Calculations with MACE-MPA-0 in MACE gave the elastic constant C11, transverse speed of sound, Young's modulus and elastic constant C12 of the 10 crystals with the Heusler structure listed here.

<table>
<tr><th>crystal</th><th>C11 (GPa)</th><th>transverse speed of sound (km/s)</th><th>Young's modulus (GPa)</th><th>C12 (GPa)</th></tr>
<tr><td>Ca2LiIn</td><td>39.8</td><td>2.5</td><td>44</td><td>17.85</td></tr>
<tr><td>MgNi2Sn</td><td>147.2</td><td>2.5</td><td>126</td><td>101.58</td></tr>
<tr><td>MnAlFe2</td><td>233.6</td><td>3.5</td><td>224</td><td>149.41</td></tr>
<tr><td>Sc2AgAu</td><td>112.7</td><td>2.1</td><td>95</td><td>61.10</td></tr>
<tr><td>LiMg2Zn</td><td>47.4</td><td>2.9</td><td>57</td><td>27.44</td></tr>
<tr><td>Li2TmIn</td><td>72.7</td><td>2.2</td><td>77</td><td>40.65</td></tr>
<tr><td>Ca2LiTl</td><td>37.8</td><td>2.1</td><td>42</td><td>16.31</td></tr>
<tr><td>ZrCu2Hg</td><td>150.6</td><td>2.1</td><td>128</td><td>104.60</td></tr>
<tr><td>MnRu2Sn</td><td>304.7</td><td>3.1</td><td>248</td><td>156.06</td></tr>
<tr><td>Ca2LiGa</td><td>43.4</td><td>2.8</td><td>48</td><td>16.51</td></tr>
</table>

MnRu2Sn had the highest Young's modulus in the table (248 GPa), and Ca2LiTl had the lowest Young's modulus (42 GPa). The order of the crystals by Young's modulus was identical to their order by elastic constant C11. Of the entries, 5 contain lithium. Their mean Young's modulus was 54 GPa, compared with 164 GPa for the others.